For 10 crystals of the ReO3 type I computed the density and lattice parameter a with PBE in VASP, and the results are collected in the table below. The mean atomic mass given in the table is derived from the formula alone.

| crystal | mean atomic mass (u) | density (g/cm³) | a (Å) |
|---|---|---|---|
| Ir3P | 151.9 | 12.0 | 4.375 |
| Sb3C | 94.3 | 5.6 | 4.822 |
| La3Hf | 148.8 | 4.8 | 5.908 |
| GaAs3 | 73.6 | 4.0 | 4.981 |
| Al3W | 66.2 | 3.6 | 4.960 |
| TiBr3 | 71.9 | 3.5 | 5.130 |
| HfSi3 | 65.7 | 3.3 | 5.108 |
| FeSi3 | 35.0 | 2.9 | 4.307 |
| Si3As | 39.8 | 2.3 | 4.879 |
| B3N | 11.6 | 2.3 | 3.239 |

Crystals with a higher density tend to have a higher mean atomic mass as well, though the trend is not strict. The trend breaks for Sb3C relative to La3Hf, where a higher density (5.6 g/cm³ rather than 4.8 g/cm³) comes with a mean atomic mass that is lower, namely 94.3 u rather than 148.8 u. The lower density of La3Hf is explained entirely by how much room its atoms take up. Its volume per atom is 51.6 Å³, against 28.0 Å³ for Sb3C, and since density is mean atomic mass divided by that volume, this outweighs the heavier atoms of La3Hf.